Calculated values of distance to the site's neighbours and change in volume per atom across point defects in crystals that contain sulfur

Each row of the table corresponds to one of 11 point defects in crystals that contain sulfur and gives its distance to the site's neighbours and change in volume per atom. The values were calculated with r2SCAN+rVV10 using VASP.

```
crystal     crystal structure                      defect  mean distance to neighbours (Å)  change in volume (%)
Zn5SeS4                   R3m                      20% Li                            2.517                   0.3
WMoSe2S2                P-6m2   N-doped, cell of 24 atoms                            2.019                  -1.4
TaWS4                   P-6m2  Sb-doped, cell of 24 atoms                            2.594                   2.6
Ge4Se3S                    Pm  In-doped, cell of 32 atoms                            2.785                  -0.3
TaS2                 P6_3/mmc                      25% Cl                            2.535                  -0.8
Sn4Se3S5                 P3m1                      25% Bi                            2.821                   2.3
SnS2                   P6_3mc                      25% Cl                            2.810                   4.6
SnSeS                    P3m1                      25% Al                            2.456                  -5.8
GeS                      Pnma                      25% Si                            2.594                 -10.0
ReMo3Se4S4                 Pm                      25% Br                            2.861                   4.0
HgPbS2                    R3m                      25% As                            2.664                   0.7
```

The distances to the site's neighbours and changes in volume per atom in the table broadly rise together, so that a crystal with a larger distance to the site's neighbours usually also has a larger change in volume per atom. One departure from this trend is In-doped Ge4Se3S: its distance to the site's neighbours of 2.785 Å is larger than that of Sb-doped TaWS4 (2.594 Å), yet its change in volume per atom, -0.3 %, is smaller than the 2.6 % of Sb-doped TaWS4. The crystals GeS with 25% Si and Zn5SeS4 with 20% Li likewise depart from the tendency. Although GeS with 25% Si has the larger distance to the site's neighbours of the two, 2.594 Å against 2.517 Å for Zn5SeS4 with 20% Li, it shows the smaller change in volume per atom, -10.0 % against 0.3 %.